Each row of the table is one of 9 crystals of four elements. The Young's modulus, mean nearest-neighbour distance and elastic constant C11 are given for each. The calculations used PET-OMAD-S+D3(BJ) and were run in UPET 0.3.1.

| crystal | structure | Young's modulus (GPa) | mean nearest-neighbour distance (Å) | C11 (GPa) |
|---|---|---|---|---|
| NaAlSi2N4 | I-4 | 203.44 | 1.82 | 316 |
| YSc2InN4 | P4mm | 314.83 | 2.21 | 386 |
| Mg2Cd2TeS3 | R3m | 41.09 | 2.48 | 77 |
| InCd2CuSe4 | I-42m | 45.65 | 2.46 | 72 |
| Sc2AlIn2N5 | R3m | 299.36 | 2.19 | 387 |
| Al2GaSb2As | I-4m2 | 77.43 | 2.54 | 107 |
| GaBiSeO6 | P312 | 180.06 | 1.89 | 282 |
| BiSbTe2S | R3m | 61.59 | 2.92 | 86 |
| CsKPdF6 | F-43m | 21.10 | 2.16 | 29 |

- A rough rule holds in this set. A higher Young's modulus tends to come with a higher elastic constant C11. Treat it as a tendency only.
- Here is a case that breaks the rule. YSc2InN4 has a Young's modulus of 314.83 GPa, Sc2AlIn2N5 one of 299.36 GPa. So the Young's modulus is higher for YSc2InN4. Its elastic constant C11 is 386 GPa, though, and that is lower than 387 GPa for Sc2AlIn2N5.
- Split the table in two. The 3 crystals that contain nitrogen have a mean Young's modulus of 272.54 GPa. The others have a mean of 71.15 GPa.
- Which crystal has the highest Young's modulus? It is YSc2InN4, at 314.83 GPa. The lowest belongs to CsKPdF6, at 21.10 GPa.